This page collects the volume per atom and density of 9 crystals of space group P-1, as calculated with PET-MAD-S 1.6+D3(BJ) in UPET. No calculation is needed for the mean atomic mass, which is fixed by the chemical formula.

```
crystal,volume per atom (Å³),density (g/cm³),mean atomic mass (u)
NaH4C3N3O4,9.537,1.962,11
H5C4SNO4,9.912,1.822,11
H4C8N,10.395,1.402,9
TaVCdO6,12.394,6.555,49
YScN2,12.915,5.203,40
H2C9S2N2Cl2,13.552,1.969,16
Re3Se4Cl,22.138,8.532,114
As2S3,24.672,3.312,49
Bi6Te3Se4S2,30.110,7.415,134
```

In this set, NaH4C3N3O4 has the smallest volume per atom, at 9.537 Å³, and Bi6Te3Se4S2 the largest volume per atom, at 30.110 Å³. A higher mean atomic mass tends to go with a larger volume per atom, although not in every case. Comparing TaVCdO6 and H2C9S2N2Cl2 shows an exception. The mean atomic mass is higher for TaVCdO6 (49 u) than for H2C9S2N2Cl2 (16 u). The volume per atom, however, is smaller for TaVCdO6 (12.394 Å³) than for H2C9S2N2Cl2 (13.552 Å³). Averaged over the 5 entries that contain nitrogen, the volume per atom comes to 11.262 Å³, against 22.329 Å³ for the remaining crystals.